# Calculated birefringence, electronic permittivity, volume per atom and minimum direct gap for crystals that contain oxygen

The table lists birefringence, electronic permittivity, volume per atom and minimum direct gap for 18 crystals that contain oxygen, calculated with PBEsol in Quantum ESPRESSO 7.5.

| crystal | birefringence, extraordinary less ordinary index | electronic relative permittivity | volume per atom (Å³) | minimum direct gap (eV) |
|---|---|---|---|---|
| ZrTiO4 (I4_1/a) | -0.196 | 6.1 | 10.62 | 3.3 |
| KBrO3 (R3m) | -0.143 | 3.1 | 16.65 | 3.5 |
| CaH12Br2O6 (P321) | -0.057 | 2.7 | 10.44 | 4.2 |
| SrNb2O6 (P4/mmm) | -0.026 | 6.1 | 13.62 | 2.1 |
| SrHfO3 (R3m) | -0.002 | 4.3 | 13.87 | 4.2 |
| Mg4TiSiO8 (F-43m) | 0.000 | 3.5 | 10.00 | 4.7 |
| ZnO (rock salt) | 0.000 | 5.4 | 9.71 | 2.3 |
| ZrO2 (fluorite) | 0.000 | 5.8 | 10.82 | 3.8 |
| Na2MoO4 (spinel) | 0.000 | 2.9 | 13.43 | 4.5 |
| CaHfO3 (cubic perovskite) | 0.000 | 4.4 | 13.52 | 4.0 |
| BaTi2PbO6 (Fm-3m) | 0.000 | 7.7 | 12.32 | 1.9 |
| LiTaO3 (cubic perovskite) | 0.000 | 5.2 | 12.14 | 3.1 |
| Al2O3 (P3_121) | 0.005 | 2.8 | 12.23 | 3.6 |
| K3NaCr2O8 (P-3m1) | 0.013 | 2.9 | 15.61 | 3.0 |
| Sr2TaInO6 (I4/m) | 0.028 | 4.5 | 13.28 | 4.3 |
| Ba2HfO4 (I4/mmm) | 0.031 | 4.4 | 16.35 | 3.6 |
| CO2 (P3_221) | 0.046 | 3.5 | 7.16 | 6.3 |
| SrO2 (I4/mmm) | 0.075 | 3.4 | 13.64 | 2.8 |

Knowing the birefringence of a crystal in this set says little about its electronic permittivity.